The table below lists the density of states near the Fermi level, change in volume per atom and distance to the site's neighbours of 9 point defects in crystals that contain silicon, which I calculated with r2SCAN+SOC in the unnamed plane-wave code.

```
crystal   crystal structure                      defect  DOS within 0.4 eV of the Fermi level (states/eV per atom)  change in volume (%)  mean distance to neighbours (Å)
Cr3Si                 Pm-3n  Sn-doped, cell of 32 atoms                                                       0.69                 2.986                             2.69
Ta2Si                I4/mcm                    12.5% Sn                                                       0.51                 2.633                             2.72
Nb5Si3             P6_3/mcm  Sb-doped, cell of 32 atoms                                                       0.57                 1.704                             2.89
PtSi                   Pnma                    6.25% Zr                                                       0.28                 1.423                             2.76
WSi2                 I4/mmm  Rh-doped, cell of 48 atoms                                                       0.25                 0.629                             2.62
Pt2Si                 P-62m                    5.56% Ni                                                       0.21                -0.915                             2.74
HfNi2Si2             I4/mmm   W-doped, cell of 45 atoms                                                       0.50                -1.011                             2.93
Si2Sn                  C2/m                      25% As                                                       0.24                -2.907                             2.62
BaSi2             CdI2 type                    16.7% Sc                                                       0.27                -4.979                             3.06
```

- Sorting by change in volume per atom roughly sorts by density of states near the Fermi level too, since larger changes in volume per atom tend to come with higher densities of states near the Fermi level.
- One pair that does not fit is Pt2Si with 5.56% Ni (change in volume per atom -0.915 %, density of states near the Fermi level 0.21 states/eV per atom) and BaSi2 with 16.7% Sc (change in volume per atom -4.979 %, density of states near the Fermi level 0.27 states/eV per atom). The change in volume per atom of Pt2Si with 5.56% Ni is larger, and still its density of states near the Fermi level is lower.
- I see the same break in the pattern for Rh-doped WSi2 compared with W-doped HfNi2Si2. Rh-doped WSi2 has a larger change in volume per atom, 0.629 % to -1.011 %, while its density of states near the Fermi level (0.25 states/eV per atom) is lower than that of W-doped HfNi2Si2 (0.50 states/eV per atom).
- I get the highest density of states near the Fermi level for Sn-doped Cr3Si, at 0.69 states/eV per atom, and the lowest density of states near the Fermi level for Pt2Si with 5.56% Ni, at 0.21 states/eV per atom.